## The band gaps of crystals of three elements

For 10 crystals of three elements, we calculated the band gaps with PBEsol+U in Quantum ESPRESSO, and the results are listed in the table. The structures used here had already been relaxed with another method, PBE. Do not confuse the mean atomic mass with the calculated values. It is taken from the formula.

```
crystal  structure  mean atomic mass (u)  band gap (eV)
TiGeO4     P-42_1m                  30.7          1.808
SiGeO4        Cmmm                  27.5          2.683
ZnCdSe2        R3m                  83.9          0.495
Mg3ZnO4      Pm-3m                  25.3          2.502
MgZnTe2       P3m1                  86.2          1.339
PbTiO3        P4mm                  60.6          2.391
MgZnO2      Pmc2_1                  30.4          2.211
Ti3GeO8       Cmmm                  28.7          1.725
GePbO4        Cmmm                  57.3          0.000
Si3GeO8       Cmmm                  23.7          3.532
```

Here mean atomic mass and band gap tend to go in opposite directions: where the mean atomic mass is higher, the band gap is mostly smaller. The tendency does not hold everywhere. Take PbTiO3 and Ti3GeO8: PbTiO3 has the higher mean atomic mass, 60.6 u against 28.7 u, but its band gap of 2.391 eV is larger than the 1.725 eV of Ti3GeO8. The largest band gap in the table belongs to Si3GeO8, at 3.532 eV, and the smallest to GePbO4, at 0.000 eV.